**A look at the work function and density of states near the Fermi level of films with (11-20) faces that contain carbon**

Using the unnamed code and r2SCAN, I worked out the work function and density of states near the Fermi level of 10 films with (11-20) faces that contain carbon. The results are gathered in the table. I used crystal structures that had already been relaxed with PBEsol.

| crystal | crystal structure | film | work function (eV) | DOS within 0.2 eV of the Fermi level (states/eV per atom) |
|---|---|---|---|---|
| ZnAl3C3(11-20) | R3m | 5.1 Å | 4.202 | 0.16 |
| MoGeC2(11-20) | P3m1 | 4.8 Å | 4.662 | 0.28 |
| Ti4C3N(11-20) | R-3m | 7.6 Å | 3.857 | 0.30 |
| TiWC2(11-20) | R-3m | 9.1 Å | 4.175 | 0.33 |
| W2CO(11-20) | P3m1 | 5.9 Å | 4.196 | 0.37 |
| TaNb3C4(11-20) | R-3m | 7.9 Å | 3.794 | 0.48 |
| Zr3NbW2C6(11-20) | – | 9 Å, Nb at the surface | 3.526 | 0.48 |
| HfTa2Nb3C3(11-20) | – | 9 Å, Hf at the surface | 3.237 | 0.49 |
| HfTaNbC3(11-20) | P3m1 | 4.8 Å | 3.798 | 0.51 |
| Ti2InC(11-20) | P6_3/mmc | 4.7 Å | 3.803 | 0.73 |

The density of states near the Fermi level and the work function largely move against each other: the higher the one, the smaller the other, as a rule. The rule does not hold for Ti2InC(11-20) compared with Zr3NbW2C6(11-20). Its density of states near the Fermi level is higher (0.73 states/eV per atom versus 0.48 states/eV per atom), but its work function is larger (3.803 eV versus 3.526 eV).

W2CO(11-20) and Ti4C3N(11-20) also go against the trend. With 0.37 states/eV per atom, the density of states near the Fermi level of W2CO(11-20) is higher than the 0.30 states/eV per atom of Ti4C3N(11-20), but its work function is larger, at 4.196 eV compared with 3.857 eV. If I sort the table by density of states near the Fermi level, Ti2InC(11-20) comes out on top at 0.73 states/eV per atom and ZnAl3C3(11-20) at the bottom at 0.16 states/eV per atom.